In the table, 9 crystals that contain nickel are given with their elastic constant C44, Poisson's ratio and Debye temperature, which were obtained from PET-OMat-S calculations in UPET 0.3.1.

| crystal | structure | C44 (GPa) | Poisson's ratio | elastic Debye temperature (K) |
|---|---|---|---|---|
| AlNi6Au | P4/mmm | 101.65 | 0.33 | 387.16 |
| Co2NiRu | P-6m2 | 89.34 | 0.28 | 468.04 |
| Mn2Ni | I4/mmm | 88.80 | 0.28 | 390.63 |
| Co2NiIr | P3m1 | 83.01 | 0.29 | 413.17 |
| NiP2 | Pa-3 | 69.45 | 0.24 | 585.18 |
| Y2Ni2SiTe | R3m | 58.89 | 0.27 | 335.56 |
| NiPdGe2 | Pmm2 | 51.96 | 0.36 | 280.70 |
| NiTe | NiAs type | 31.93 | 0.34 | 252.79 |
| NiMoSi | half-Heusler | 20.06 | 0.44 | 237.41 |

Of all crystals in the table, NiMoSi has the lowest elastic constant C44 (20.06 GPa) and AlNi6Au the highest (101.65 GPa). In general, the elastic constant C44 is higher where the Debye temperature is higher. NiP2 and AlNi6Au go against this. Although the Debye temperature of NiP2 (585.18 K) is higher than that of AlNi6Au (387.16 K), a lower elastic constant C44 is obtained for NiP2: 69.45 GPa against 101.65 GPa.